# Calculated minimum direct gap, mean nearest-neighbour distance and density for crystals that contain gallium

For 8 crystals that contain gallium, PBE calculations in VASP 6.6.1 yield the minimum direct gap, mean nearest-neighbour distance and density shown in the table.

| crystal | structure | minimum direct gap (eV) | mean nearest-neighbour distance (Å) | density (g/cm³) |
|---|---|---|---|---|
| Sc2Ga3InN6 | Amm2 | 0.806 | 2.11 | 6.239 |
| Y3Ga2N5 | R-3m | 0.923 | 2.32 | 6.183 |
| AlGa3In2N6 | Cm | 0.985 | 1.97 | 5.889 |
| LiGaO2 | I4_1/amd | 3.398 | 1.99 | 4.969 |
| AlGa2BN4 | Cm | 2.655 | 1.75 | 4.872 |
| Ga3In2P5 | R3m | 0.665 | 2.42 | 4.274 |
| Ga2InP3 | Cm | 0.766 | 2.41 | 4.240 |
| AlGaS3 | R-3 | 1.538 | 2.40 | 3.534 |

LiGaO2 tops the table in minimum direct gap with 3.398 eV. Ga3In2P5 sits at the bottom with 0.665 eV. The minimum direct gap and the mean nearest-neighbour distance mostly move in opposite directions across the table. The trend fails for AlGaS3 against Sc2Ga3InN6: AlGaS3 leads in minimum direct gap (1.538 eV against 0.806 eV), but its mean nearest-neighbour distance is larger (2.40 Å against 2.11 Å). For the 4 crystals that contain indium, the minimum direct gap averages 0.805 eV. The rest average 2.128 eV.